Crystals that contain tantalum and their minimum optical phonon frequency, entropy at 298 K and Young's modulus

Here you find calculated minimum optical phonon frequency, entropy at 298 K and Young's modulus for 9 crystals that contain tantalum. The method is PET-OMAD-S, and the program is UPET. The mean atomic mass does not come from the calculations. You can get it from the formula alone.

| crystal | structure | min. optical phonon at Γ (cm⁻¹) | entropy at 298 K (J/(K·mol of atoms)) | mean atomic mass (u) | Young's modulus (GPa) |
|---|---|---|---|---|---|
| TaV2N3 | R32 | 283.5 | 14 | 54.14 | 539.7 |
| Ta2VN3 | P-6m2 | 120.6 | 16 | 75.81 | 519.0 |
| TiTaN2 | P-3m1 | 179.0 | 19 | 64.21 | 416.5 |
| TaRuN | P4/nmm | 61.9 | 25 | 98.68 | 395.4 |
| Ta3NbC4 | P4/mmm | 91.0 | 23 | 85.47 | 386.4 |
| TaCo2Rh | P4/mmm | 138.5 | 30 | 100.43 | 355.2 |
| TaRu3 | Cu3Au type | 133.1 | 33 | 121.04 | 325.7 |
| TaMo3 | Cmmm | 96.4 | 31 | 117.20 | 221.2 |
| YTaS4 | P2/c | 76.3 | 30 | 66.35 | 80.1 |

Compare the Young's modulus and entropy at 298 K columns. Mostly, where the Young's modulus is higher, the entropy at 298 K is lower. The trend is not strict. For TaRu3 the Young's modulus is 325.7 GPa, for YTaS4 it is 80.1 GPa. So TaRu3 has the higher Young's modulus. But the entropy at 298 K of TaRu3 (33 J/(K·mol of atoms)) is higher than that of YTaS4 (30 J/(K·mol of atoms)). Of the crystals listed, 4 contain nitrogen. Their Young's modulus averages 467.6 GPa, against 273.7 GPa for the others.